## Data set: effective hole mass and minimum direct gap of crystals of four elements

What follows is a table of effective hole mass and minimum direct gap for 19 crystals of four elements, computed with Quantum ESPRESSO 7.5 at the PBE level. Unlike the other columns, the mean atomic mass is not calculated in these runs. It is derived from the formula alone.

```
crystal,structure,mean atomic mass (u),hole mass (mₑ),minimum direct gap (eV)
Y2In3BP6,Cm,60,0.4,0.303
Rb2TaAgS4,Fddd,73,1.6,2.553
Li2TaAsO6,R3,37,3.8,3.034
ScTaPb2O6,Amm2,74,0.6,2.937
ScAl3B2N6,P3m1,19,0.8,3.102
Si2GeSnO8,Immm,31,1.4,2.179
Mg2Cd2Te3Se,R3m,92,0.3,0.694
CsPbBrCl2,P4/mmm,98,0.2,1.875
Y2HfTiO7,Cm,47,1.6,4.349
Zr3Ti2Pb5O15,R3m,66,0.8,2.744
ScAl2In2N5,R3m,40,0.6,1.082
Mg2Zn5CdSe8,R3m,70,0.4,0.955
YGa6InN8,P-42m,46,1.4,1.288
Cs2HfI3Cl3,R3m,103,0.9,2.699
AlGaIn2P4,R3m,56,0.2,0.812
YSc4AlN6,C2,32,0.4,1.066
CsRbPtCl6,F-43m,70,3.4,1.938
MgZn2CdO4,Cm,41,0.6,0.815
ZnAlInS4,R3m,48,1.0,1.363
```

In general, the effective hole mass follows the minimum direct gap: where the minimum direct gap is larger, the effective hole mass is usually larger too. An example that runs the other way is ScAl3B2N6, whose minimum direct gap of 3.102 eV is larger than the 1.938 eV of CsRbPtCl6, while its effective hole mass, 0.8 mₑ, is smaller than the 3.4 mₑ found for CsRbPtCl6.

Among the crystals listed, the largest minimum direct gap belongs to Y2HfTiO7 (4.349 eV) and the smallest minimum direct gap to Y2In3BP6 (0.303 eV). The mean minimum direct gap is 0.821 eV among the 3 crystals that contain cadmium and 2.083 eV among the rest.